The following table holds results for 10 films that contain tellurium, namely their density of states near the Fermi level, work function, surface energy and band gap. These were computed with PBEsol in VASP 6.6.1.

```
crystal	crystal structure	film	DOS within 0.2 eV of the Fermi level (states/eV per atom)	work function (eV)	surface energy (J/m²)	band gap (eV)
TeSe(110)	P4/mmm	11.6 Å	0.5	4.83	0.197	0.000
NiTeSe(11-20)	P3m1	7.4 Å	0.6	4.82	0.794	0.000
WSnTe4(110)	Imma	5.6 Å	0.5	4.79	0.226	0.000
FeTe2(010)	Pnnm	9.2 Å	1.0	4.76	1.060	0.000
PdTe2(11-20)	CdI2 type	10.1 Å	0.4	4.69	0.743	0.000
Ni3Te2(010)	P2_1/m	5.6 Å	0.9	4.63	0.967	0.000
In3TeSeS(11-20)	P3m1	6.2 Å	0.2	4.37	0.317	0.000
PtTe2(11-20)	CdI2 type	4.1 Å	0.6	4.24	0.721	0.000
CuAuTe(010)	Cmcm	4.4 Å	0.3	4.01	0.261	0.000
Sm2TeO2(101)	I4/mmm	7.5 Å	2.8	3.23	0.820	0.000
```

At 1.060 J/m², the surface energy of FeTe2(010) is the highest in this set, while TeSe(110) has the lowest surface energy, 0.197 J/m². Across most of the table, the crystals with a higher density of states near the Fermi level are also the ones with a higher surface energy. One exception is TeSe(110) compared with In3TeSeS(11-20): its density of states near the Fermi level is higher, 0.5 states/eV per atom against 0.2 states/eV per atom, but its surface energy of 0.197 J/m² is lower than the 0.317 J/m² of In3TeSeS(11-20).